### Data: minimum direct gap and effective electron mass of crystals that contain germanium

The table lists minimum direct gap and effective electron mass for 8 crystals that contain germanium, calculated with LDA in CP2K 2026.2. Structures: relaxed with r2SCAN+rVV10 prior to these calculations. Mean atomic masses are taken from the formulas, not from the calculations.

```
crystal,minimum direct gap (eV),electron mass (mₑ),mean atomic mass (u)
Sc2Ge2Te5 (P-3m1),0.8,0.447,97.0
CdGePb2O4 (I4mm),0.8,2.104,82.9
GeSnSeS (Pm),0.9,0.443,75.6
GeSn3O4 (Cm),1.7,0.326,61.6
GeBiSb3Te7 (P3m1),0.3,0.108,128.3
MgCdGe2O4 (P4mm),1.9,0.497,43.2
Sc2Ge2O5 (P-3m1),1.0,0.608,35.0
Mg3GeO4 (Cm),2.5,0.405,26.2
```

The largest minimum direct gap belongs to Mg3GeO4, at 2.5 eV. The smallest belongs to GeBiSb3Te7, at 0.3 eV. Crystals with a higher mean atomic mass mostly have a smaller minimum direct gap. The tendency does not hold for GeSn3O4 and Sc2Ge2O5. Although the mean atomic mass of GeSn3O4 (61.6 u) is higher than that of Sc2Ge2O5 (35.0 u), its minimum direct gap (1.7 eV) is larger than that of Sc2Ge2O5 (1.0 eV). Crystals that contain oxygen (5 of them) average 1.6 eV in minimum direct gap. The remaining crystals average 0.7 eV.

Some of these crystals exist only on paper. The calculations do not show whether each can be made.